# Young's modulus, elastic constant C11, volume per atom and formation energy computed for a set of crystals that contain cadmium

What follows are 20 crystals that contain cadmium with their Young's modulus, elastic constant C11, volume per atom and formation energy. Every value comes from our own PET-OMat-S calculations in UPET 0.3.1.

| crystal | Young's modulus (GPa) | C11 (GPa) | volume per atom (Å³) | formation energy (eV/atom) |
|---|---|---|---|---|
| GaCd4Ni5 (P4/m) | 68.83 | 167.82 | 14.688 | -0.0504 |
| Al2CdS4 (spinel) | 78.13 | 98.71 | 19.907 | -0.9599 |
| Mg2Zn2CdS5 (R3m) | 60.05 | 89.34 | 22.512 | -1.0064 |
| CdSiTeC (R3m) | 44.16 | 86.93 | 22.809 | 0.5971 |
| ZnCdHgS3 (P3m1) | 54.35 | 84.13 | 24.351 | -0.4996 |
| MgCd4S5 (I-4m2) | 49.19 | 83.81 | 25.514 | -0.8010 |
| CdCuS2 (R3m) | 40.49 | 82.63 | 21.507 | -0.3240 |
| MgZnCd2S4 (P3m1) | 53.07 | 81.56 | 23.882 | -0.8639 |
| Mn2CdHgS4 (P3m1) | 46.31 | 80.71 | 24.381 | -0.4556 |
| CdHgS2 (P-4m2) | 46.33 | 80.32 | 26.552 | -0.3824 |
| Be3Cd2TeS4 (R3m) | 66.28 | 79.00 | 20.064 | -0.5909 |
| Mg2Cd3TeS4 (I-4m2) | 43.75 | 78.93 | 26.661 | -0.8916 |
| ZnCdSe2 (R3m) | 53.31 | 77.90 | 26.695 | -0.6437 |
| Zn2CdHgS4 (P-42m) | 63.84 | 77.81 | 23.182 | -0.5847 |
| CdSnSbP (R3m) | 43.79 | 76.29 | 31.280 | -0.0429 |
| Mn2Cd4Se3S3 (P3m1) | 41.55 | 70.66 | 26.580 | -0.5712 |
| MgCd4Hg3Se4S4 (P3m1) | 42.83 | 69.25 | 27.922 | -0.5372 |
| Cd4TeSeS2 (P3m1) | 40.33 | 65.74 | 29.489 | -0.5655 |
| Cd5HgTeSe5 (P3m1) | 39.07 | 61.48 | 31.096 | -0.5161 |
| Cd4HgTe5 (I-4) | 33.89 | 47.72 | 36.499 | -0.3994 |

No crystal in the table has an elastic constant C11 above that of GaCd4Ni5 (167.82 GPa) or below that of Cd4HgTe5 (47.72 GPa). Crystals with a larger volume per atom tend to have a lower elastic constant C11, though this is a tendency and not a strict rule. Take ZnCdHgS3 (volume per atom 24.351 Å³, elastic constant C11 84.13 GPa) and Be3Cd2TeS4 (volume per atom 20.064 Å³, elastic constant C11 79.00 GPa). The first has the larger volume per atom, but its elastic constant C11 is higher, which goes against the trend. Not every crystal listed here need exist outside the calculation. Calculations of this kind do not show whether they can all be made, and some exist only on paper.